This table gathers calculated values of the elastic constant C44 and Young's modulus for 7 crystals of two elements. All of them come from PET-MAD-S 1.6 calculations run in UPET 0.3.1.

```
crystal           C44 (GPa)  Young's modulus (GPa)
TiN (rock salt)       118.6                    382
ScC (rock salt)        56.7                    195
Si7C (I-42m)           89.3                    177
Sn3N4 (P31c)           44.0                    124
MgAg (CsCl type)       52.8                     75
SnTe (rock salt)       10.5                     51
Ca3Al (Fm-3m)          25.1                     37
```

As a broad tendency, the crystals with a higher elastic constant C44 are also the ones with a higher Young's modulus, though not in every case. One exception is Si7C compared with ScC. Although the elastic constant C44 of Si7C is higher, at 89.3 GPa against 56.7 GPa, its Young's modulus of 177 GPa is lower than the 195 GPa of ScC. Among all entries, TiN shows the highest Young's modulus and Ca3Al the lowest Young's modulus, with values of 382 GPa and 37 GPa respectively.